Worked example: surface energy and mean nearest-neighbour distance of films with (100) faces

Here 18 films with (100) faces are compared by their surface energy and mean nearest-neighbour distance, each value calculated with PET-OMAD-S as implemented in UPET.

| crystal | crystal structure | film | surface energy (J/m²) | mean nearest-neighbour distance (Å) |
|---|---|---|---|---|
| WGe2(100) | I4/mmm | 10.0 Å | 2.135 | 2.6464 |
| SrPd2As2(100) | P4/nmm | 6.6 Å | 0.761 | 2.6210 |
| TiNbGe2(100) | Cmmm | 5.4 Å | 1.900 | 2.6179 |
| NbW2(100) | I4/mmm | 6.4 Å | 3.581 | 2.6150 |
| CaPd2As2(100) | I4/mmm | 6.4 Å | 0.832 | 2.5726 |
| NbMo2(100) | Fmmm | 7.9 Å | 3.271 | 2.5596 |
| TiCu(100) | Pnma | 7.8 Å | 1.962 | 2.5576 |
| RhTe2(100) | Pnnm | 8.1 Å | 0.992 | 2.5525 |
| TaSiAs(100) | P4/nmm | 3.5 Å | 1.705 | 2.4775 |
| Al3As2P(100) | I-4m2 | 10.0 Å | 0.851 | 2.3942 |
| CoWP(100) | Pnma | 8.7 Å | 3.028 | 2.2363 |
| Ba2ZrO4(100) | I4/mmm | 10.4 Å | 0.932 | 2.2283 |
| GaIn2As2N(100) | Imm2 | 5.8 Å | 0.515 | 2.1842 |
| HfMoN2(100) | Pnnm | 7.5 Å | 2.087 | 2.1408 |
| WMoC2(100) | Imm2 | 8.8 Å | 3.820 | 2.1117 |
| Ti2SiC(100) | Imm2 | 8.8 Å | 2.317 | 2.0736 |
| AlBP2(100) | C2/m | 17.7 Å | 0.751 | 2.0007 |
| Si5Ge2C3(100) | C2 | 7.6 Å | 1.695 | 1.9673 |

The mean nearest-neighbour distance ranges from 1.9673 Å for Si5Ge2C3(100) up to 2.6464 Å for WGe2(100). Comparing surface energy with mean nearest-neighbour distance row by row, no consistent pattern appears. Both TaSiAs(100) and Si5Ge2C3(100) have close values of surface energy (1.705 J/m² and 1.695 J/m²), yet TaSiAs(100) has a mean nearest-neighbour distance of 2.4775 Å and Si5Ge2C3(100) one of 1.9673 Å.